The table lists the volume per atom and formation energy of 15 crystals that contain magnesium, calculated with HSE06 in VASP 6.6.1. Unlike the other columns, the mean atomic mass follows directly from the formula.

```
crystal                volume per atom (Å³)  mean atomic mass (u)  formation energy (eV/atom)
MgScNO (P4/mmm)                        10.6                    25                      -2.413
Ca3Mg5C16 (Fmmm)                       14.5                    18                       0.246
Ca7MgC16 (Fmmm)                        16.8                    21                       0.043
MgVS2 (C2/m)                           16.9                    35                      -1.564
Mg2AuAs (Heusler)                      18.6                    80                      -0.473
Ca2MgAsN (P4/mmm)                      19.2                    39                      -1.050
MgP4 (P2_1/c)                          19.5                    30                      -0.380
Ca2MgSbN (P4/mmm)                      20.7                    48                      -1.004
MgZnS2 (R-3m)                          23.0                    38                      -0.962
MgPb2S3 (Immm)                         23.6                    89                      -0.822
MgHg3Se2S2 (R3m)                       26.9                   106                      -0.560
MgSnAs2 (I-42d)                        27.6                    73                      -0.407
MgGeSbAs (I2_12_12_1)                  27.8                    73                      -0.223
MgHgPb2As4 (I-4)                       29.5                   117                      -0.084
Mg2ZnAl3Sb3Te3 (Cm)                    30.7                    79                      -0.552
```

The volume per atom peaks at 30.7 Å³ for Mg2ZnAl3Sb3Te3 and bottoms out at 10.6 Å³ for MgScNO. A larger volume per atom tends to go with a higher mean atomic mass. Compare MgZnS2 with Mg2AuAs: MgZnS2 has the larger volume per atom (23.0 Å³ versus 18.6 Å³) but the lower mean atomic mass (38 u versus 80 u). MgGeSbAs and MgPb2S3 form one more exception. MgGeSbAs has the larger volume per atom, 27.8 Å³ against 23.6 Å³, but the mean atomic mass of MgGeSbAs, at 73 u, is lower than the 89 u we find for MgPb2S3. Crystals that contain nitrogen (3 of them) reach a mean volume per atom of 16.8 Å³, against 22.9 Å³ for the rest. These results say nothing about whether every crystal here can actually be made. Some are known only from calculations.